For 12 crystals of space group I-42d, we calculated the band gaps with r2SCAN+D3(BJ), using GPAW 26.7.0. The results are collected in the table below. All structures were taken from an earlier relaxation with PBEsol. The mean atomic mass in the table is not a calculated quantity. It follows directly from the chemical formula.

| crystal | band gap (eV) | mean atomic mass (u) |
|---|---|---|
| MgSiN2 | 4.1 | 20.1 |
| MgGeN2 | 3.2 | 31.2 |
| Ge2SiN4 | 3.2 | 32.8 |
| LiAlTe2 | 2.7 | 72.3 |
| AlCuS2 | 2.3 | 38.7 |
| ZnGeN2 | 2.1 | 41.5 |
| LiGaTe2 | 2.0 | 83.0 |
| ZnGeP2 | 1.4 | 50.0 |
| GaCuTe2 | 0.8 | 97.1 |
| GaAgTe2 | 0.8 | 108.2 |
| GaCuSe2 | 0.6 | 72.8 |
| CdSnAs2 | 0.0 | 95.2 |

MgSiN2 has the largest band gap in the table, at 4.1 eV, and CdSnAs2 has the smallest band gap, at 0.0 eV. As a rule, though not a strict one, the band gap decreases as the mean atomic mass increases.

LiAlTe2 and ZnGeN2 run against this pattern. LiAlTe2 has the higher mean atomic mass (72.3 u vs. 41.5 u), and still its band gap, 2.7 eV, is larger than the 2.1 eV found for ZnGeN2. For LiAlTe2 and GaCuSe2 the mean atomic mass is nearly the same, 72.3 u and 72.8 u, whereas the band gap differs clearly: 2.7 eV for LiAlTe2 and 0.6 eV for GaCuSe2.